**Band gap and formation energy for a set of crystals of space group P4mm that contain oxygen**

Listed here are 6 crystals of space group P4mm that contain oxygen together with their band gap and formation energy, each calculated with PBE+D3(BJ) in VASP.

```
crystal,band gap (eV),formation energy (eV/atom)
Bi2IBrO2,1.6,-1.25
As2IBrO2,0.4,-0.75
ZnCu2SnO4,0.0,-0.77
Sb2IBrO2,1.2,-1.13
InHgO2,0.0,-0.56
ZnCu3O4,0.0,-0.54
```

In most cases, a crystal with a higher formation energy has a smaller band gap. The tendency does not hold for As2IBrO2 and ZnCu2SnO4. Although the formation energy of As2IBrO2 is higher (-0.75 eV/atom, compared with -0.77 eV/atom), its band gap of 0.4 eV is larger than the 0.0 eV of ZnCu2SnO4. The highest formation energy in the table belongs to ZnCu3O4, at -0.54 eV/atom. The lowest belongs to Bi2IBrO2, at -1.25 eV/atom.

It is known that PBE+D3(BJ) tends to give band gaps below the measured values.